### Calculated density and volume per atom of crystals that contain gallium

Calculations with MACE-MPA-0 in MACE yield the density and volume per atom of 10 crystals that contain gallium, which the table collects. Only the mean atomic mass comes from the formula. It is not an outcome of the calculations.

```
crystal	density (g/cm³)	volume per atom (Å³)	mean atomic mass (u)
GaAlP2 (Pmc2_1)	3.15	20.9	39.7
Al2GaTl (P2/m)	6.43	21.2	82.0
Ga4C (Pm-3m)	6.09	15.9	58.2
Ga5InN6 (P2/m)	7.07	10.7	45.6
GaAuTe2 (P4/nmm)	8.63	25.1	130.5
TaNbGa2N4 (P-6m2)	9.38	10.4	58.7
GaPb3 (P6_3/mmc)	9.89	29.0	172.8
Ga2O3 (R-3)	5.95	10.5	37.5
Sc2Zn2GaInO8 (Cm)	5.03	12.6	38.1
Ga2PbO4 (Cc)	6.13	15.9	58.7
```

The volume per atom and the mean atomic mass mostly rise together: crystals with a larger volume per atom usually show a higher mean atomic mass. GaAlP2 and TaNbGa2N4 go against this tendency: GaAlP2 has the larger volume per atom of the two (20.9 Å³ against 10.4 Å³), yet its mean atomic mass, 39.7 u, is lower than that of TaNbGa2N4, 58.7 u.